## Calculated volume per atom and net spin moment per atom for crystals of three elements

Below are the volume per atom and net spin moment per atom of 8 crystals of three elements. They were calculated with VASP 6.6.1, using PBE.

```
crystal    structure  volume per atom (Å³)  net moment per atom (μB)
CoNiB2        P4/mmm                  7.84                      0.17
CrMoC2        P4/mmm                  9.74                      0.48
MnCdO2          R-3m                 12.38                      1.24
LuV4Si2     P4_2/mnm                 15.62                      0.00
Ta4NiP        P4/mcc                 15.66                      0.00
RbNiF3      P6_3/mmc                 16.74                      0.40
GdInAu         P-62m                 23.84                      2.38
Fe3NiSb12        R-3                 24.03                      0.12
```

In these results, net spin moment per atom and volume per atom did not appear to be related in any clear way. The 4 crystals that contain nickel had a mean net spin moment per atom of 0.17 μB, the others one of 1.02 μB.